For 8 crystals with the rock-salt structure, the density and volume per atom given here were computed at the revPBE+D3(BJ) level using CP2K 2026.2. The mean atomic mass is not a calculated result but follows directly from the chemical formula.

| crystal | mean atomic mass (u) | density (g/cm³) | volume per atom (Å³) |
|---|---|---|---|
| KI | 83 | 3.17 | 43.503 |
| KH | 20 | 1.50 | 22.189 |
| CaSe | 60 | 3.92 | 25.198 |
| BN | 12 | 3.95 | 5.214 |
| SrO | 52 | 4.93 | 17.463 |
| CaS | 36 | 2.68 | 22.315 |
| CdS | 72 | 6.09 | 19.694 |
| CaTe | 84 | 4.57 | 30.483 |

Of all entries, KI shows the largest volume per atom (43.503 Å³). At the other end stands BN, with 5.214 Å³. The volumes per atom and mean atomic masses broadly follow each other: where the volume per atom is larger, the mean atomic mass is mostly higher too.

One departure concerns KH and SrO. The volume per atom is 22.189 Å³ for KH and 17.463 Å³ for SrO, while the mean atomic mass is 20 u and 52 u respectively, so the mean atomic mass of KH is lower despite the larger volume per atom. Going down the group, the volume per atom grows with every step (CaS 22.315 Å³, CaSe 25.198 Å³, CaTe 30.483 Å³).